**Poisson's ratio and estimated Vickers hardness for a set of crystals of space group Pmm2 that contain arsenic**

The values in the table come from PET-OMat-S calculations in UPET and give the Poisson's ratio and estimated Vickers hardness of 7 crystals of space group Pmm2 that contain arsenic.

| crystal | Poisson's ratio | estimated Vickers hardness (GPa) |
|---|---|---|
| In4SbAs3 | 0.281 | 3.45 |
| Ga4SbAs3 | 0.233 | 5.33 |
| Al4In4Sb5As3 | 0.274 | 3.79 |
| Al2SbAs | 0.253 | 5.03 |
| Ga2In2As3P | 0.262 | 4.71 |
| Al4SbAs3 | 0.254 | 5.51 |
| In3AsP2 | 0.270 | 4.44 |

In most cases, a crystal with a higher Poisson's ratio has a lower estimated Vickers hardness. Compared with Ga4SbAs3, Al4SbAs3 has a higher Poisson's ratio, 0.254 against 0.233, but an estimated Vickers hardness that is higher, 5.51 GPa against 5.33 GPa. The Poisson's ratio is highest for In4SbAs3, at 0.281, and lowest for Ga4SbAs3, at 0.233.